### Overview of the calculated energy above the bulk, ionisation energy and mean nearest-neighbour distance of sheets that contain selenium

Calculations with rev-vdW-DF2 in Quantum ESPRESSO 7.5 were carried out for 14 sheets that contain selenium. The resulting energy above the bulk, ionisation energy and mean nearest-neighbour distance are summarized in the table.

```
crystal             form  energy above the bulk (J/m²)  ionisation energy (eV)  mean nearest-neighbour distance (Å)
ZrSe2           4 layers                          0.35                   5.721                               2.6950
MoSe2           5 layers                          0.37                   5.230                               2.5366
GeSnSe2S2       2 layers                          0.29                   5.987                               2.5388
ZrHf3Se8    single layer                          0.32                   5.733                               2.6792
WSe2            4 layers                          0.37                   5.109                               2.5435
InSe            2 layers                          0.41                   5.607                               2.6858
Sc2Ge2Se5       2 layers                          0.28                   5.987                               2.7176
Ge2SeS      single layer                          0.49                   4.815                               2.4674
Sn2SeS          2 layers                          0.49                   4.600                               2.6947
GaSe            3 layers                          0.25                   5.507                               2.4646
Zr2HfTiSe8      2 layers                          0.34                   5.554                               2.6322
ZrSeS           4 layers                          0.33                   6.066                               2.6071
AgBiP2Se6       2 layers                          0.29                   5.665                               2.3498
PbSe        single layer                          0.41                   4.656                               2.8177
```

Across the table, a higher energy above the bulk mostly coincides with a lower ionisation energy. One deviation is seen for ZrSeS compared with GaSe: the energy above the bulk is higher for ZrSeS (0.33 J/m²) than for GaSe (0.25 J/m²), whereas the ionisation energy of ZrSeS (6.066 eV) is higher than that of GaSe (5.507 eV).